### Crystals of space group Cmmm: band gaps

Using ABINIT and revPBE, the band gaps were calculated for 6 crystals of space group Cmmm. The results are tabulated below. All calculations start from structures relaxed with PBEsol. Of the quantities listed, the mean atomic mass is the one determined by the formula and not by the calculations.

```
crystal   mean atomic mass (u)  band gap (eV)
Cs6BrCl5                    88           5.17
Rb6BrCl5                    64           4.86
SiGeO4                      27           3.16
HfSiO4                      45           2.03
ZrSiO4                      31           1.51
TiSiO4                      23           1.17
```

The band gaps and mean atomic masses broadly follow each other: where the band gap is larger, the mean atomic mass is mostly higher too. One departure concerns SiGeO4 and HfSiO4. The band gap is 3.16 eV for SiGeO4 and 2.03 eV for HfSiO4, while the mean atomic mass is 27 u and 45 u respectively, so the mean atomic mass of SiGeO4 is lower despite the larger band gap. In the sequence TiSiO4 1.17 eV, ZrSiO4 1.51 eV, HfSiO4 2.03 eV, where a single element descends its group, each step increases the band gap. Among the crystals listed, Cs6BrCl5 has the largest band gap, at 5.17 eV, while TiSiO4 has the smallest, at 1.17 eV. The band gaps obtained with revPBE are, as a rule, smaller than measured band gaps.